Crystals of three elements compared by maximum atomic spin moment and volume per atom

VASP calculations at the PBE level gave the maximum atomic spin moment and volume per atom of 8 crystals of three elements shown in the table. It is known that PBE slightly overestimates volumes compared with measurements. The densities are therefore slightly too low.

```
crystal     structure  max. spin moment of an atom (μB)  volume per atom (Å³)
LuCr4Cd8       I4/mmm                               3.5                 20.50
Y2CrNi5           R3m                               2.8                 14.90
Cr4Tl13Sb4      I-4m2                               3.5                 29.22
KCrSe2           R-3m                               3.0                 23.91
Ca5Mn17Sn8       Amm2                               3.0                 19.51
InCoF4          P-43m                               2.5                 17.78
MnCdS2             Cm                               4.2                 23.58
Mn3AlC          Pm-3m                               1.4                 10.97
```

There is a tendency for the volume per atom to be larger in crystals whose maximum atomic spin moment is larger. One exception is LuCr4Cd8. Its maximum atomic spin moment is larger than that of KCrSe2 (3.5 μB against 3.0 μB), but its volume per atom, 20.50 Å³, is smaller than that of KCrSe2, 23.91 Å³. MnCdS2 has the largest maximum atomic spin moment (4.2 μB) and Mn3AlC the smallest (1.4 μB).